Below are Young's modulus and bulk modulus of 10 crystals that contain silicon. They come from PET-MAD-S 1.6 calculations run in UPET.

```
crystal         structure  Young's modulus (GPa)  bulk modulus (GPa)
Si14GePb            P-42m                 121.61                79.8
HfSi4C5                Cm                 296.24               200.8
HfTiSiN               R3m                 233.22               163.6
Nb6SiC2N3            Amm2                 323.20               240.9
Si2C                   Cm                 240.52               144.9
Cd2Cu4Si2TeSe7         Cm                  50.63                55.6
ZrHfSi2            Pmn2_1                 220.39               134.3
W3MoSi8              Cmmm                 406.74               200.2
NbVSi2               Pmmm                 175.17               154.9
Zr10AlGaSi6         P-31m                 187.62               119.6
```

Sorting by the Young's modulus roughly sorts the crystals by the bulk modulus as well, in the same direction. One exception involves ZrHfSi2 and NbVSi2. Of the two, ZrHfSi2 has the higher Young's modulus, 220.39 GPa to 175.17 GPa. Its bulk modulus, at 134.3 GPa, is lower than the 154.9 GPa of NbVSi2.